Maximum shift of a host atom and outward shift of the neighbours of point defects in crystals that contain arsenic

The values in this table are maximum shift of a host atom and outward shift of the neighbours for 14 point defects in crystals that contain arsenic, calculated in VASP at the PBEsol level.

| crystal | crystal structure | defect | max. shift of a host atom (Å) | mean outward shift of neighbours (Å) |
|---|---|---|---|---|
| In4Sb3As | R3m | In vacancy (site 4 of 4), cell of 31 atoms | 0.445 | -0.435 |
| Al3Sb2As | P3m1 | Al vacancy (site 4 of 6), cell of 35 atoms | 0.432 | -0.411 |
| In5Sb2As3 | R3m | As vacancy (site 3 of 3), cell of 29 atoms | 1.140 | -0.382 |
| Mg4AsBr3Cl2 | P-62m | Cl-on-Br antisite, cell of 30 atoms | 0.123 | -0.077 |
| Nb2AsP | Cm | Nb vacancy (site 1 of 4), cell of 23 atoms | 0.085 | -0.046 |
| NaFeAs | P4/nmm | Na vacancy, cell of 23 atoms | 0.101 | -0.011 |
| AlGa5As4P2 | R3 | Al-on-Ga antisite (next to 4 As), cell of 24 atoms | 0.006 | 0.004 |
| Al2Ga2As3P | Cm | As-on-P antisite, cell of 32 atoms | 0.072 | 0.067 |
| Al3GaSbAs3 | R3m | As-on-Al antisite, cell of 32 atoms | 0.178 | 0.112 |
| Al5AsP4 | I-4 | Al-on-As antisite, cell of 40 atoms | 0.181 | 0.112 |
| GaIn2AsP2 | P3m1 | In-on-As antisite, cell of 24 atoms | 0.239 | 0.114 |
| Al5GaSb2As4 | Cm | As-on-Al antisite (site 3 of 5), cell of 24 atoms | 0.125 | 0.115 |
| GaIn2Sb2As | Pmn2_1 | Sb-on-As antisite, cell of 24 atoms | 0.161 | 0.129 |
| Al3In2As5 | R3m | In-on-Al antisite (site 2 of 3), cell of 30 atoms | 0.147 | 0.133 |

The maximum shift of a host atom is largest for the As vacancy in In5Sb2As3, with 1.140 Å, and smallest for the Al-on-Ga antisite in AlGa5As4P2, with 0.006 Å. Comparing the maximum shift of a host atom with the outward shift of the neighbours across the table, no obvious trend shows up. The 6 crystals that contain antimony have a mean maximum shift of a host atom of 0.413 Å, while the rest average 0.119 Å.